# Films with (010) faces: surface energy and mean nearest-neighbour distance

The table below lists the surface energy and mean nearest-neighbour distance of 18 films with (010) faces, all calculated with PET-MAD-S 1.6 in UPET 0.3.1.

```
crystal         crystal structure    film  surface energy (J/m²)  mean nearest-neighbour distance (Å)
Ga5Sb2As3(010)                 Cm   6.3 Å                    0.6                               2.4831
Mg2PdPt(010)                 C2/m   6.0 Å                    1.3                               2.6133
AlGa2AsP2(010)                 Cm   3.9 Å                    0.7                               2.3143
GaAlSb2(010)                   Cm   4.4 Å                    0.5                               2.6134
LuTaO4(010)                    Pc   5.0 Å                    0.9                               1.9457
Ta2O5(010)                   Cmmm   6.6 Å                    0.8                               1.9230
BaF2(010)                    Pnma   8.2 Å                    0.6                               2.5487
TaNb3Ru4(010)                Cmmm  18.0 Å                    3.0                               2.6378
W3MoSi8(010)                 Cmmm   3.9 Å                    2.1                               2.5000
HfTa3(010)                   Cmmm  11.8 Å                    2.2                               2.8294
YScN2(010)                   C2/m   8.3 Å                    2.5                               2.1869
NbMo5(010)                   Cmmm   6.7 Å                    2.9                               2.6851
PbF2(010)                    Pnma   3.9 Å                    0.3                               2.2867
WMoSi2Ge2(010)               Cmmm  12.1 Å                    1.6                               2.5764
CaMgF4(010)                  Cmmm  14.3 Å                    0.6                               2.0445
AlBN2(010)                 Pmn2_1  10.1 Å                    6.1                               1.6340
RbHfAgTe3(010)             P2_1/m   4.2 Å                    0.2                               2.8916
SrPb(010)                    Cmcm  18.6 Å                    0.3                               3.3183
```

Sorting by surface energy does not bring the mean nearest-neighbour distance into any recognisable order here.